**Computed values of substitution energy, change in volume per atom and distance to the site's neighbours for point defects in crystals that contain germanium**

For 11 point defects in crystals that contain germanium, the substitution energy, change in volume per atom and distance to the site's neighbours were calculated with PBEsol using GPAW 26.7.0. The results are collected in the following table.

```
crystal  crystal structure                      defect  substitution energy (eV)  change in volume (%)  mean distance to neighbours (Å)
SiGeSn                P3m1  Bi-doped, cell of 24 atoms                      0.73                  3.07                           2.8088
Ge                 diamond  Sn-doped, cell of 32 atoms                      0.20                  1.42                           2.5989
SiGe2Pb                R3m  Bi-doped, cell of 28 atoms                      0.14                  0.79                           2.7224
Si3Ge                P-6m2  As-doped, cell of 32 atoms                      0.35                  0.35                           2.4577
WSiGe                 I4mm  Ga-doped, cell of 27 atoms                     -0.11                  0.06                           2.6748
ZrPtGe        half-Heusler  Ta-doped, cell of 24 atoms                      2.32                 -0.65                           2.5764
Hf3Ge2              P4/mbm  Ti-doped, cell of 30 atoms                      0.17                 -0.67                           2.7349
Si4Ge3                Imm2   P-doped, cell of 28 atoms                      0.23                 -0.71                           2.3412
SiGe                  C2/m  Co-doped, cell of 32 atoms                      1.36                 -1.39                           2.2143
Ge7Sn                  R3m  Ga-doped, cell of 32 atoms                     -0.22                 -1.63                           2.4406
Si2GeC                Pmm2   B-doped, cell of 32 atoms                     -0.72                 -3.28                           2.0391
```

There is a general tendency for the distance to the site's neighbours to be larger in crystals whose change in volume per atom is larger. The tendency does not hold for Sn-doped Ge and Ti-doped Hf3Ge2. Although the change in volume per atom of Sn-doped Ge is larger (1.42 %, compared with -0.67 %), its distance to the site's neighbours of 2.5989 Å is smaller than the 2.7349 Å of Ti-doped Hf3Ge2. The largest distance to the site's neighbours in the table belongs to Bi-doped SiGeSn, at 2.8088 Å. The smallest belongs to B-doped Si2GeC, at 2.0391 Å. All defects are taken as neutral. Their energies are given for exchange of atoms with the pure elements.